Calculated volume per atom, formation energy and density for crystals of space group Cm

For 8 crystals of space group Cm, we calculated the volume per atom, formation energy and density with SevenNet-0, using SevenNet. The results are collected in the table that follows. The mean atomic mass in the table is not a result of the calculations. It follows directly from the chemical formula.

| crystal | volume per atom (Å³) | formation energy (eV/atom) | mean atomic mass (u) | density (g/cm³) |
|---|---|---|---|---|
| Si4C | 15.444 | 0.178 | 24.87 | 2.674 |
| Si3Ge | 21.122 | -0.008 | 39.22 | 3.083 |
| Si7Ge4Sn | 22.559 | 0.030 | 50.49 | 3.716 |
| Ti3GeO8 | 11.561 | -2.705 | 28.69 | 4.120 |
| Al3Ga2BN6 | 10.119 | -0.967 | 26.27 | 4.311 |
| Mg2In2CdSiO8 | 12.434 | -2.042 | 39.05 | 5.216 |
| AlGa2InO6 | 11.468 | -2.073 | 37.72 | 5.462 |
| ZrTiN2 | 11.021 | -1.711 | 41.78 | 6.294 |

On the whole, the volume per atom and the density move in opposite directions: where the volume per atom is larger, the density is usually lower. The tendency does not hold everywhere. Compared with Si4C, Si7Ge4Sn has a larger volume per atom (22.559 Å³ against 15.444 Å³) but a higher density (3.716 g/cm³ against 2.674 g/cm³).

A larger volume per atom would normally point to a lower density, but Si7Ge4Sn is denser than Si4C all the same. Its heavier atoms, averaging 50.49 u rather than 24.87 u, are what tip the balance. No crystal here exceeds Si7Ge4Sn in volume per atom, which reaches 22.559 Å³, and none falls below Al3Ga2BN6, at 10.119 Å³.